The following table collects calculated values of the effective electron mass, band gap and effective hole mass for 15 crystals of four elements. Each value was obtained with PBEsol, as implemented in CP2K. Before these calculations, all structures were relaxed with HSE06.

<table>
<tr><th>crystal</th><th>electron mass (mₑ)</th><th>band gap (eV)</th><th>hole mass (mₑ)</th></tr>
<tr><td>LuYAl2O6 (P4/mmm)</td><td>0.431</td><td>2.87</td><td>0.7</td></tr>
<tr><td>LaLuAl2O6 (P4/mmm)</td><td>0.429</td><td>3.06</td><td>0.8</td></tr>
<tr><td>HfCd4SiO8 (P2/m)</td><td>0.208</td><td>1.06</td><td>2.6</td></tr>
<tr><td>Cd4SiSnO8 (P2/m)</td><td>0.152</td><td>0.55</td><td>5.3</td></tr>
<tr><td>ZnCd4Te4Se (I-4m2)</td><td>0.047</td><td>0.51</td><td>0.1</td></tr>
<tr><td>LuAl2BiO6 (P4/mmm)</td><td>0.393</td><td>2.67</td><td>1.0</td></tr>
<tr><td>Ba3Zr2HfO9 (P-3m1)</td><td>0.451</td><td>3.18</td><td>1.1</td></tr>
<tr><td>SrAlGaSe4 (P4/nbm)</td><td>0.319</td><td>1.67</td><td>0.7</td></tr>
<tr><td>Si2GeSn3N8 (Cm)</td><td>0.274</td><td>1.28</td><td>0.7</td></tr>
<tr><td>Zn2SiSnO6 (R3)</td><td>0.250</td><td>2.37</td><td>2.2</td></tr>
<tr><td>RbK2Nb3O9 (P3m1)</td><td>0.978</td><td>2.55</td><td>1.6</td></tr>
<tr><td>SiGe2Sn3N8 (Cm)</td><td>0.164</td><td>0.89</td><td>0.8</td></tr>
<tr><td>Ba3Zr2TiO9 (P-3m1)</td><td>0.553</td><td>2.46</td><td>1.1</td></tr>
<tr><td>Ba3Zr2PbO9 (P-3m1)</td><td>0.621</td><td>3.05</td><td>1.1</td></tr>
<tr><td>Zn2GeSnO6 (R3)</td><td>0.202</td><td>1.83</td><td>2.2</td></tr>
</table>

The table shows a tendency for the band gap to grow as the effective electron mass grows. RbK2Nb3O9 and LaLuAl2O6 run against this tendency. RbK2Nb3O9 has the larger effective electron mass (0.978 mₑ against 0.429 mₑ), yet its band gap is smaller (2.55 eV against 3.06 eV). The band gap ranges from 0.51 eV for ZnCd4Te4Se to 3.18 eV for Ba3Zr2HfO9.